## Point defects in crystals that contain chlorine: gap between filled and empty levels and maximum atomic spin moment

The following table reports calculated gap between filled and empty levels and maximum atomic spin moment for 8 point defects in crystals that contain chlorine. The calculations were made with HSE06, and the unnamed code was used throughout. These calculations start from structures that had been relaxed with PBE.

```json
[
  {"crystal": "Na4Li2MnCl8", "crystal structure": "I4/mmm", "defect": "Se-doped, cell of 30 atoms", "gap between filled and empty levels (eV)": 0.0, "max. spin moment of an atom (μB)": 4.47},
  {"crystal": "NaLiBrCl", "crystal structure": "R3m", "defect": "Se-doped, −1.5% biaxial strain in the (0001) plane, cell of 28 atoms", "gap between filled and empty levels (eV)": 0.0, "max. spin moment of an atom (μB)": 0.53},
  {"crystal": "CaClF", "crystal structure": "P4/nmm", "defect": "Cl interstitial, cell of 49 atoms", "gap between filled and empty levels (eV)": 0.0, "max. spin moment of an atom (μB)": 0.38},
  {"crystal": "BaSrCa2N2Cl2", "crystal structure": "R3m", "defect": "Te-doped, cell of 32 atoms", "gap between filled and empty levels (eV)": 0.0, "max. spin moment of an atom (μB)": 0.22},
  {"crystal": "PbSbClO2", "crystal structure": "Cmcm", "defect": "Ga-doped, cell of 30 atoms", "gap between filled and empty levels (eV)": 1.7, "max. spin moment of an atom (μB)": 0.20},
  {"crystal": "LiAgCl2", "crystal structure": "Pmn2_1", "defect": "H interstitial, +0.5% biaxial strain in the (001) plane, cell of 33 atoms", "gap between filled and empty levels (eV)": 1.3, "max. spin moment of an atom (μB)": 0.20},
  {"crystal": "La2SbClF2", "crystal structure": "P4mm", "defect": "F vacancy, cell of 23 atoms", "gap between filled and empty levels (eV)": 0.4, "max. spin moment of an atom (μB)": 0.05},
  {"crystal": "Ba2BiSbCl2O4", "crystal structure": "Amm2", "defect": "Cl vacancy (21-fold site), cell of 29 atoms", "gap between filled and empty levels (eV)": 0.7, "max. spin moment of an atom (μB)": 0.02}
]
```

As a rule, the maximum atomic spin moment and the gap between filled and empty levels move in opposite directions in this table, although individual crystals may depart from this. An exception is found in Ga-doped PbSbClO2 and the Cl vacancy in Ba2BiSbCl2O4. The maximum atomic spin moment of Ga-doped PbSbClO2 is larger (0.20 μB against 0.02 μB), but its gap between filled and empty levels, at 1.7 eV, is larger than that of the Cl vacancy in Ba2BiSbCl2O4, at 0.7 eV. The 3 crystals that contain antimony have a mean gap between filled and empty levels of 0.9 eV, while the remaining crystals have a mean of 0.3 eV.